### Crystals of space group Pmn2_1: calculated densities of states near the Fermi level

We calculate the densities of states near the Fermi level of 18 crystals of space group Pmn2_1 with LDA in Quantum ESPRESSO, and the table below gives the results. We relax the crystal structures with PBEsol before these calculations. We take the mean atomic mass from the formula, not from the calculations.

```
crystal	DOS within 0.2 eV of the Fermi level (states/eV per atom)	mean atomic mass (u)
PdPtSn2	0.25	134.73
PtIrSiGe	0.14	122.00
PdPtGe2	0.28	111.69
PtIrSi2	0.13	110.87
NiPdSn2	0.27	100.63
IrRuSiGe	0.32	98.50
NiIrSiGe	0.19	87.91
CoPdGe2	0.39	77.65
NiPdGe2	0.31	77.59
CoSbS	0.18	70.92
ScTaAl2	0.64	69.97
TiNiGe2	0.42	62.95
NiPdSi2	0.25	55.32
CoPdB2	0.46	46.74
CoNiB2	0.45	34.81
FeCoB2	0.66	34.10
CrCS	0.64	32.02
MgCuO2	0.70	29.96
```

Sorting the rows by mean atomic mass shows that the density of states near the Fermi level mostly drops along the way, so a higher mean atomic mass tends to mean a lower density of states near the Fermi level. PdPtGe2 and CoSbS go against this tendency: PdPtGe2 has the higher mean atomic mass (111.69 u against 70.92 u), yet its density of states near the Fermi level is higher, 0.28 states/eV per atom against 0.18 states/eV per atom.